### Crystals that contain tantalum: calculated band gap and effective electron mass

Below, 9 crystals that contain tantalum are listed together with their band gap and effective electron mass, which were obtained from PBE calculations in CP2K. All calculations were performed on structures previously relaxed with PBE+D3(BJ). The values of mean atomic mass were obtained from the formula, not from the calculations.

| crystal | mean atomic mass (u) | band gap (eV) | electron mass (mₑ) |
|---|---|---|---|
| TaAsF8 (Cmmm) | 40.8 | 2.766 | 3.0 |
| ScTaCl8 (P2) | 51.0 | 1.982 | 2.7 |
| YTaBr2Cl6 (P1) | 64.2 | 1.568 | 2.2 |
| TaNbBr5Cl3 (P1) | 78.0 | 0.869 | 1.9 |
| Ta2Br5Cl3 (Cm) | 86.8 | 0.954 | 1.7 |
| TaBiF8 (Cmmm) | 54.2 | 3.148 | 1.1 |
| TaVMo2O11 (R3m) | 40.0 | 1.287 | 0.8 |
| TaNbH2O6 (R3) | 37.2 | 2.672 | 0.8 |
| TaSbCl8 (Cmmm) | 58.6 | 1.118 | 0.5 |

The effective electron mass ranges from 0.5 mₑ for TaSbCl8 to 3.0 mₑ for TaAsF8. No clear relation between the effective electron mass and the band gap is seen in this table.